**Computed volume per atom, net spin moment per atom and density, crystals of space group P3m1**

I used CP2K 2026.2 with PBE to calculate the volume per atom, net spin moment per atom and density of the 16 crystals of space group P3m1 in this table.

```
crystal      volume per atom (Å³)  net moment per atom (μB)  density (g/cm³)
Mn2TeSe                     29.57                      2.49             4.44
MnFePd                      14.14                      2.28             8.50
Mn2TeO                      19.99                      2.19             5.26
MnZnTeO                     20.96                      1.25             5.23
MnCdS2                      24.23                      1.25             3.96
MnZnSO                      16.78                      1.25             4.16
MnCdSe2                     27.99                      1.25             4.83
ZnCoO2                      12.28                      0.75             5.28
CoSnN2                      13.48                      0.55             6.34
BaSrMnSnO6                  15.57                      0.30             5.28
VInAsN                      18.69                      0.27             5.66
LaLu2TiO6                   13.23                      0.10             7.94
LaTiBi2O6                   15.00                      0.09             7.76
GaCuO2                      12.73                      0.07             5.39
TiCo6Si3Ge3                 12.42                      0.02             7.24
VMoN2                        9.41                      0.00             7.72
```

On the whole, the net spin moment per atom is larger where the volume per atom is larger. I note LaTiBi2O6 against ZnCoO2 as an exception: the volume per atom is 15.00 Å³ vs. 12.28 Å³, so the volume per atom of LaTiBi2O6 is larger, while its net spin moment per atom, 0.09 μB, is smaller than the 0.75 μB I get for ZnCoO2. Taking only the 3 crystals that contain tellurium, I get a mean net spin moment per atom of 1.98 μB, against 0.63 μB for all other entries.